## Density and volume per atom of elemental crystals

The table lists density and volume per atom for 9 elemental crystals. All values were calculated at the r2SCAN+D4 level with VASP 6.6.1.

```
crystal        density (g/cm³)  volume per atom (Å³)
Ca (Pm-3m)                1.59                  41.9
Rh (P6_3/mmc)            12.51                  13.7
P (R-3m)                  3.27                  15.7
Cs (fcc)                  1.81                 121.8
I (Fmmm)                  5.41                  39.0
Tc (fcc)                 11.28                  14.3
I (bcc)                   5.97                  35.3
Au (hcp)                 18.80                  17.4
Ca (hcp)                  1.55                  43.0
```

A higher density mostly goes with a smaller volume per atom. One exception: density is 5.97 g/cm³ for I (bcc) and 3.27 g/cm³ for P, while volume per atom is 35.3 Å³ for I (bcc) and 15.7 Å³ for P, so the volume per atom of I (bcc) is larger despite its higher density. The higher density of I (bcc) relative to P, despite a larger volume per atom, follows from its heavier atoms (126.90 u against 30.97 u on average). Of all entries, Cs has the largest volume per atom, at 121.8 Å³, and Rh the smallest, at 13.7 Å³.